Table of computed maximum gap near the Fermi level, outward shift of the neighbours and maximum shift of a host atom for cadmium vacancies

Below we give the maximum gap near the Fermi level, outward shift of the neighbours and maximum shift of a host atom for 14 cadmium vacancies, as calculated with PBEsol in VASP.

| crystal | crystal structure | defect | max. gap near the Fermi level (eV) | mean outward shift of neighbours (Å) | max. shift of a host atom (Å) |
|---|---|---|---|---|---|
| MgCdCl4 | – | Cd vacancy, sheet, cell of 23 atoms | 2.37 | -0.18 | 0.884 |
| ZnCd2SeS2 | I-4m2 | Cd vacancy, cell of 29 atoms | 0.89 | -0.43 | 0.814 |
| Mg3CdTe3Se | Pmm2 | Cd vacancy, cell of 31 atoms | 1.02 | -0.38 | 0.803 |
| Cd3TeSe2 | P3m1 | Cd vacancy (site 4 of 6), cell of 35 atoms | 0.23 | -0.19 | 0.408 |
| Zn3CdSe2S2 | P3m1 | Cd vacancy, cell of 31 atoms | 1.16 | -0.30 | 0.363 |
| Zn2Cd2SeS3 | P3m1 | Cd vacancy (next to 1 S and 3 Se), cell of 31 atoms | 1.06 | -0.29 | 0.348 |
| Al2CdS4 | I-4 | Cd vacancy, cell of 34 atoms | 2.50 | -0.22 | 0.259 |
| CdSe | wurtzite | Cd vacancy, cell of 35 atoms | 0.66 | -0.21 | 0.253 |
| Cd2SbPS6 | – | Cd vacancy, sheet, cell of 29 atoms | 1.54 | 0.10 | 0.237 |
| Zn3Cd3SeS5 | P3m1 | Cd vacancy (site 1 of 3), cell of 35 atoms | 1.08 | -0.19 | 0.228 |
| ZnCd3S4 | P3m1 | Cd vacancy (site 2 of 3), cell of 31 atoms | 1.28 | -0.16 | 0.204 |
| ScInCdO4 | R3m | Cd vacancy, cell of 27 atoms | 1.47 | 0.13 | 0.141 |
| In2CdO4 | spinel | Cd vacancy, cell of 27 atoms | 0.99 | 0.11 | 0.116 |
| Mg2ZnCdO4 | R-3m | Cd vacancy, cell of 31 atoms | 2.09 | 0.07 | 0.101 |

The Cd vacancy in MgCdCl4 has the largest maximum shift of a host atom in the table (0.884 Å), and the Cd vacancy in Mg2ZnCdO4 has the smallest maximum shift of a host atom (0.101 Å). The outward shift of the neighbours and the maximum shift of a host atom run in opposite directions: where the outward shift of the neighbours is larger, the maximum shift of a host atom is usually smaller.

One exception is the Cd vacancy in MgCdCl4: its outward shift of the neighbours is larger than that of the Cd vacancy in Zn2Cd2SeS3 (-0.18 Å against -0.29 Å), yet its maximum shift of a host atom is larger (0.884 Å against 0.348 Å). The trend also fails for the Cd vacancy in Cd3TeSe2 relative to the Cd vacancy in Al2CdS4. For the Cd vacancy in Cd3TeSe2 we obtain an outward shift of the neighbours of -0.19 Å and a maximum shift of a host atom of 0.408 Å, and for the Cd vacancy in Al2CdS4 the values are -0.22 Å and 0.259 Å. Thus the Cd vacancy in Cd3TeSe2 has the larger outward shift of the neighbours but the larger maximum shift of a host atom. Averaged over the 3 crystals that contain oxygen, the maximum shift of a host atom is 0.119 Å. The other crystals give a mean of 0.436 Å.